Band gaps of crystals that contain oxygen

The following table collects band gaps for 11 crystals that contain oxygen. These are calculated values, obtained with HSE06@PBE using GPAW 26.7.0. These calculations start from structures that had been relaxed with PBE+D3(BJ), not with the method used for the values themselves. The column with the mean atomic mass is not calculated. Its values follow from the formula of each crystal.

\begin{tabular}{lrrr}
\hline
crystal & structure & mean atomic mass (u) & band gap (eV) \\
\hline
AlHO2 & Pnnm & 15 & 7.92 \\
ZnAl2SiO6 & P-3m1 & 24 & 2.59 \\
YAgH4O4 & P2/m & 26 & 3.34 \\
P2TeO8 & Pnnm & 29 & 1.59 \\
K2Na2Br2O & I4/mmm & 43 & 2.70 \\
Si3Bi2O9 & P6\_3/m & 46 & 4.83 \\
TeO2 & Pbca & 53 & 3.13 \\
ZnSnO2 & Cm & 54 & 2.24 \\
AlBiO3 & R-3 & 57 & 4.08 \\
LaYI2O2 & Imma & 86 & 4.69 \\
Bi2BrClO2 & P2\_1/m & 94 & 3.25 \\
\hline
\end{tabular}

For these crystals the band gap does not follow the mean atomic mass in any clear way. On average, the band gap is 4.86 eV for the 3 crystals that contain aluminium and 3.22 eV for the rest.